# Computed volume per atom and band gap of crystals of space group Pnma that contain cadmium

I computed volume per atom and band gap for 11 crystals of space group Pnma that contain cadmium with r2SCAN, using VASP 6.6.1. The results are in the table.

| crystal | volume per atom (Å³) | band gap (eV) |
|---|---|---|
| VCdO3 | 10.63 | 0.0 |
| CdTiO3 | 11.06 | 2.6 |
| CdCO3 | 11.92 | 3.4 |
| CdSnO3 | 12.21 | 1.6 |
| Ba2CdO3 | 18.16 | 2.4 |
| GaCd | 21.06 | 0.0 |
| NaCdSb | 26.87 | 0.4 |
| Ba2CdS3 | 28.42 | 2.6 |
| InCdBr3 | 30.93 | 2.5 |
| Ba2CdSe3 | 31.72 | 2.1 |
| Ba2CdTe3 | 38.31 | 1.9 |

The group series Ba2CdO3 2.4 eV, Ba2CdS3 2.6 eV, Ba2CdSe3 2.1 eV, Ba2CdTe3 1.9 eV shows no monotonic change in the band gap. I find no clear relation between the band gap and the volume per atom in this table.